### Calculated change in volume per atom, maximum atomic spin moment and distance to the site's neighbours of manganese-doped crystals that contain titanium

Below are 6 manganese-doped crystals that contain titanium. For each one, Quantum ESPRESSO 7.5 calculations at the PBEsol level give the change in volume per atom, maximum atomic spin moment and distance to the site's neighbours shown.

\begin{tabular}{lrrrrr}
\hline
crystal & crystal structure & defect & change in volume (\%) & max. spin moment of an atom (μB) & mean distance to neighbours (Å) \\
\hline
TiWN & P3m1 & Mn-doped, cell of 27 atoms & -0.98 & 1.708 & 2.0316 \\
TiWN2 & P-6m2 & Mn-doped, cell of 36 atoms & -0.90 & 2.342 & 2.1741 \\
SrTiO3 & cubic perovskite & Mn-doped, cell of 40 atoms & -1.18 & 2.325 & 1.9032 \\
TiAlRu2 & Heusler & Mn-doped, cell of 32 atoms & -0.04 & 2.744 & 2.6410 \\
Ti & fcc & Mn-doped, cell of 27 atoms & -1.12 & 2.855 & 2.8444 \\
ZrTiPt6 & P6\_3/mmc & Mn-doped, cell of 32 atoms & -0.09 & 3.850 & 2.8025 \\
\hline
\end{tabular}

Mn-doped ZrTiPt6 has the largest maximum atomic spin moment in the table, 3.850 μB, and Mn-doped TiWN has the smallest, 1.708 μB. As the maximum atomic spin moment rises, the distance to the site's neighbours tends to rise too. Mn-doped SrTiO3 does not fit this tendency: its maximum atomic spin moment is larger than that of Mn-doped TiWN (2.325 μB against 1.708 μB), yet its distance to the site's neighbours is smaller, 1.9032 Å against 2.0316 Å.